# Crystals that contain tantalum: longitudinal speed of sound, Debye temperature and elastic constant C13

Each row is one of 10 crystals that contain tantalum. The longitudinal speed of sound, Debye temperature and elastic constant C13 come from calculations with PBE. The program was CP2K 2026.2.

| crystal | longitudinal speed of sound (km/s) | elastic Debye temperature (K) | C13 (GPa) |
|---|---|---|---|
| Ta3W (P4/mmm) | 4.30 | 268.23 | 172.7 |
| LuTaO4 (I4_1/amd) | 4.74 | 290.31 | 85.9 |
| TaAs (I4_1md) | 4.99 | 355.81 | 121.1 |
| Ta2CS (R-3m) | 5.23 | 390.04 | 163.7 |
| NaLiTaNbO6 (R3) | 5.31 | 442.69 | 41.5 |
| TaGaC2 (R3m) | 5.43 | 389.77 | 91.2 |
| LaTaGe2O8 (I-4m2) | 6.22 | 444.34 | 108.5 |
| TaN (NiAs type) | 6.45 | 574.12 | 161.0 |
| TaSi2 (P6_222) | 6.48 | 536.71 | 86.8 |
| TaMoC2 (P4/mmm) | 7.23 | 629.80 | 135.7 |

TaMoC2 has the highest Debye temperature in the table, at 629.80 K. Ta3W has the lowest Debye temperature, at 268.23 K. Here longitudinal speed of sound and Debye temperature mostly rise together. A higher longitudinal speed of sound usually comes with a higher Debye temperature. Compare TaGaC2 and Ta2CS. TaGaC2 has the higher longitudinal speed of sound, 5.43 km/s against 5.23 km/s. But its Debye temperature, 389.77 K, is lower than the 390.04 K of Ta2CS.